Substitution energy and maximum gap near the Fermi level for a set of tantalum-doped crystals that contain oxygen

I ran PBEsol calculations in the unnamed plane-wave code for 16 tantalum-doped crystals that contain oxygen. The table gives the resulting substitution energy and maximum gap near the Fermi level for each of them.

| crystal | crystal structure | defect | substitution energy (eV) | max. gap near the Fermi level (eV) |
|---|---|---|---|---|
| SrHfO3 | Pnma | Ta-doped, cell of 40 atoms | 2.8 | 3.78 |
| Bi2SeO2 | I4/mmm | Ta-doped, cell of 25 atoms | -1.8 | 0.91 |
| Sr2TiO4 | I4/mmm | Ta-doped, cell of 63 atoms | 0.8 | 2.16 |
| MgMoO4 | C2/m | Ta-doped, cell of 24 atoms | 0.1 | 3.30 |
| Y2O3 | C2/m | Ta-doped, cell of 45 atoms | 5.0 | 3.52 |
| ThGeO4 | I4_1/amd | Ta-doped, cell of 36 atoms | 6.1 | 3.56 |
| SnO2 | P4_2/mnm | Ta-doped, cell of 24 atoms | -3.0 | 1.23 |
| Ge2SnO6 | C2 | Ta-doped, cell of 36 atoms | -3.4 | 2.65 |
| NbVO5 | Cm | Ta-doped, cell of 28 atoms | -0.6 | 1.67 |
| ZnCdSn2O6 | R3 | Ta-doped, cell of 40 atoms | -3.2 | 1.38 |
| ZrTi3O8 | Pm | Ta-doped, cell of 24 atoms | 1.3 | 3.10 |
| SrMoO4 | I4_1/a | Ta-doped, cell of 24 atoms | 0.2 | 3.52 |
| SrZrO3 | Pnma | Ta-doped, cell of 40 atoms | 2.3 | 3.57 |
| CaTiGeO5 | C2/c | Ta-doped, cell of 32 atoms | 1.2 | 3.03 |
| CaTiO3 | Pnma | Ta-doped, cell of 40 atoms | 0.8 | 2.61 |
| Ca2Sn3O8 | C2/m | Ta-doped, cell of 26 atoms | -2.5 | 2.41 |

The substitution energy ranges from -3.4 eV for Ta-doped Ge2SnO6 up to 6.1 eV for Ta-doped ThGeO4. As a rule, where the substitution energy is higher, the maximum gap near the Fermi level is larger too. Among the exceptions I count Ta-doped Bi2SeO2 and Ta-doped Ge2SnO6. Here the crystal with the higher substitution energy, Ta-doped Bi2SeO2 (-1.8 eV against -3.4 eV), has the smaller maximum gap near the Fermi level (0.91 eV against 2.65 eV). The defect energies are for neutral defects, with atoms exchanged with the pure elements.